### Data brief: volume per atom and density of crystals of space group P4/nmm

Below are volume per atom and density of 11 crystals of space group P4/nmm. None of the values is measured. They were computed in UPET 0.3.1 with PET-OMAD-S+D3(BJ). The mean atomic mass is not a calculated result. It follows from the formula.

```
crystal	volume per atom (Å³)	mean atomic mass (u)	density (g/cm³)
BaIF	26.7	94.41	5.875
BaHI	26.0	88.41	5.639
LaIO	24.3	93.94	6.431
BaBrF	23.8	78.74	5.505
CaBiS2F	20.2	66.44	5.468
ZrSiTe	19.5	82.30	6.997
ZrSiSe	17.3	66.09	6.359
HfSiSe	17.0	95.18	9.308
NaHS	16.9	18.69	1.831
LaOF	16.4	57.97	5.885
LiHO	8.1	7.98	1.634
```

BaIF has the largest volume per atom in the table: 26.7 Å³. LiHO has the smallest: 8.1 Å³. The mean atomic mass and the volume per atom tend to rise together. Crystals with a higher mean atomic mass mostly have a larger volume per atom. HfSiSe and BaBrF form an exception. HfSiSe has a higher mean atomic mass (95.18 u against 78.74 u). Its volume per atom is smaller all the same (17.0 Å³ against 23.8 Å³). Mean volume per atom: 25.7 Å³ for the 3 crystals that contain iodine, 17.4 Å³ for all others. BaIF and HfSiSe match closely in mean atomic mass (94.41 u, 95.18 u). They part clearly in volume per atom (26.7 Å³, 17.0 Å³).